### Table of mean nearest-neighbour distance and energy above the bulk for single layers that contain sulfur

In this exercise we work with 6 single layers that contain sulfur, whose mean nearest-neighbour distance and energy above the bulk were computed at the rev-vdW-DF2 level in Quantum ESPRESSO.

| crystal | mean nearest-neighbour distance (Å) | energy above the bulk (J/m²) |
|---|---|---|
| SnSeS | 2.652 | 0.29 |
| Hf3Se5S | 2.619 | 0.30 |
| Ge2SeS | 2.467 | 0.49 |
| W2Mo2Se3S5 | 2.440 | 0.37 |
| WS2 | 2.416 | 0.37 |
| NiSO | 2.046 | 0.50 |

Of all entries, NiSO shows the highest energy above the bulk (0.50 J/m²), while SnSeS shows the lowest (0.29 J/m²). Mean nearest-neighbour distance and energy above the bulk tend to move in opposite directions here, a larger mean nearest-neighbour distance mostly coming with a lower energy above the bulk. Against the tendency, Ge2SeS combines a larger mean nearest-neighbour distance than WS2 (2.467 Å against 2.416 Å) with an energy above the bulk that is higher (0.49 J/m² against 0.37 J/m²).